**Caesium vacancies: outward shift of the neighbours and defect formation energy**

This table holds calculated outward shift of the neighbours and defect formation energy of 7 caesium vacancies. Method: PBE, program: unnamed code.

```
crystal      crystal structure                                                                 defect  mean outward shift of neighbours (Å)  defect formation energy (eV)
Cs4PBr                    R-3m              Cs vacancy (next to 1 Br, 6 Cs and 3 P), cell of 23 atoms                                  −0.2                         0.882
CsLaZnTe3                 Cmcm                                           Cs vacancy, cell of 35 atoms                                   0.0                         3.030
CsCu2Br3                  Cmcm                                           Cs vacancy, cell of 23 atoms                                   0.0                         3.136
Cs2SnI6                  Fm-3m                                           Cs vacancy, cell of 35 atoms                                   0.1                         4.102
Cs2Tl2Cl3F3                R3m                            Cs vacancy (12-fold site), cell of 29 atoms                                   0.1                         4.962
CsCaCl3                   Cmmm  Cs vacancy, −1.5% biaxial strain in the (110) plane, cell of 29 atoms                                   0.1                         5.369
Cs2SnCl6                 Fm-3m                                           Cs vacancy, cell of 35 atoms                                   0.1                         5.569
```

A higher defect formation energy is mostly found in crystals whose outward shift of the neighbours is larger. Averaged over the 3 crystals that contain chlorine, the defect formation energy is 5.300 eV. The remaining crystals average 2.788 eV. The highest defect formation energy belongs to the Cs vacancy in Cs2SnCl6 (5.569 eV), the lowest to the Cs vacancy in Cs4PBr (0.882 eV).

The defects carry no charge. Atoms removed or added are exchanged with the pure elements.